Mean nearest-neighbour distance, net spin moment per atom and density for a set of crystals that contain manganese

The following table presents calculated values of the mean nearest-neighbour distance, net spin moment per atom and density for 17 crystals that contain manganese. The calculations were performed in VASP 6.6.1 with PBE. Unlike the other columns, the mean atomic mass is not calculated but is determined by the formula alone.

| crystal | structure | mean atomic mass (u) | mean nearest-neighbour distance (Å) | net moment per atom (μB) | density (g/cm³) |
|---|---|---|---|---|---|
| MnCdO2 | Pmmm | 50 | 2.3155 | 0.000 | 6.6 |
| MnTl2CoCl6 | P-3m1 | 74 | 2.6455 | 0.785 | 4.6 |
| Mn6AlGe | P4/mmm | 54 | 2.5290 | 1.286 | 7.3 |
| MnCoNi3Pd3 | P4mm | 76 | 2.5690 | 1.046 | 9.7 |
| MnF2 | rutile | 31 | 2.1176 | 0.000 | 3.8 |
| MnCdS2 | R3m | 58 | 2.4552 | 1.250 | 4.0 |
| TiMn2Co4Sb | P4/nmm | 64 | 2.5543 | 1.373 | 8.2 |
| ScMnBi2O6 | R3 | 61 | 2.0956 | 0.400 | 7.6 |
| CaMn3Te4 | P-3m1 | 89 | 2.9142 | 1.635 | 5.8 |
| Ca2VMnO6 | P4/mmm | 28 | 2.0326 | 0.275 | 4.3 |
| LiMnF4 | I4_1/amd | 23 | 1.8739 | 0.667 | 3.3 |
| Mn3SnC | P-4m2 | 59 | 2.1193 | 0.000 | 8.1 |
| V3MnAg2O8 | R3m | 39 | 1.9905 | 0.571 | 5.5 |
| YNbMn2O6 | Cc | 39 | 2.0010 | 1.000 | 4.7 |
| CaMnN2 | P6_3/mmc | 31 | 2.1465 | 0.739 | 4.7 |
| Mn2CoAuP2 | Pmn2_1 | 71 | 2.3431 | 1.234 | 8.6 |
| MnFeSO | Cm | 40 | 2.0202 | 0.000 | 4.6 |

On the whole, the mean nearest-neighbour distance is larger where the mean atomic mass is higher. The tendency does not hold for ScMnBi2O6 and MnCdO2. The mean atomic mass is 61 u for ScMnBi2O6 and 50 u for MnCdO2, but the mean nearest-neighbour distance of ScMnBi2O6, 2.0956 Å, is smaller than the 2.3155 Å of MnCdO2. Some of the crystals considered here exist only on paper, and calculations of this kind cannot reveal which of them can be made.